For 7 point defects in crystals that contain silicon, the outward shift of the neighbours and maximum gap near the Fermi level were calculated with r2SCAN, using VASP. The values are given in the table below.

| crystal | crystal structure | defect | mean outward shift of neighbours (Å) | max. gap near the Fermi level (eV) |
|---|---|---|---|---|
| SiC | P6_3mc | Si vacancy (site 2 of 2), cell of 31 atoms | 0.27 | 0.912 |
| Mg2Si | antifluorite | Mg vacancy, cell of 23 atoms | 0.05 | 0.527 |
| ZrSiO4 | I4_1/a | Si-on-Zr antisite, cell of 24 atoms | −0.05 | 3.846 |
| Zr3SiO8 | Cmmm | O vacancy (next to 3 Zr), cell of 23 atoms | −0.06 | 1.408 |
| MgSiP2O8 | Amm2 | P vacancy (site 2 of 2), cell of 23 atoms | −0.06 | 3.082 |
| Si9Ge | I-4 | Si-on-Ge antisite, cell of 40 atoms | −0.04 | 0.782 |
| BeSiAs2 | I-42d | As vacancy, cell of 31 atoms | 0.06 | 0.294 |

Crystals with a larger outward shift of the neighbours mostly have a smaller maximum gap near the Fermi level. An exception is found in the Si vacancy in SiC and the Mg vacancy in Mg2Si: the Si vacancy in SiC has the larger outward shift of the neighbours of the two (0.27 Å against 0.05 Å), yet its maximum gap near the Fermi level is larger than that of the Mg vacancy in Mg2Si (0.912 eV against 0.527 eV). The 3 crystals that contain oxygen have a mean outward shift of the neighbours of −0.06 Å, the others one of 0.09 Å.